## Data on crystals of space group P3m1 that contain oxygen: band gaps

The band gaps of the 13 crystals of space group P3m1 that contain oxygen in the following table are calculated values, obtained with PW91 as implemented in FLEUR. The crystal structures used here had been relaxed beforehand with PBE. Unlike the other columns, the mean atomic mass is derived from the formula rather than calculated. Calculations with PW91 usually give band gaps that are smaller than measured.

```
crystal    band gap (eV)  mean atomic mass (u)
YScO3                3.6                  36.4
NaNbO2               0.0                  37.0
LaYO3                4.0                  55.2
MgZn2CdO4            0.5                  41.4
LaAlO3               2.1                  42.8
La2YScO6             3.3                  50.8
LuYO3                4.2                  62.4
SrPbO3               0.0                  68.6
La2LuYO6             3.4                  63.8
MgZn2O3              1.3                  33.8
Zn2CdHgO4            0.0                  63.5
InAgSO               0.0                  67.7
ZnCoO2               0.0                  39.1
```

Similar mean atomic masses, 62.4 u for LuYO3 and 63.5 u for Zn2CdHgO4, go here with distinctly different band gaps, 4.2 eV and 0.0 eV. The values give no clear sign that the band gap depends on the mean atomic mass here. Among the 5 crystals that contain yttrium, the band gap averages 3.7 eV, whereas the others give a mean of 0.5 eV.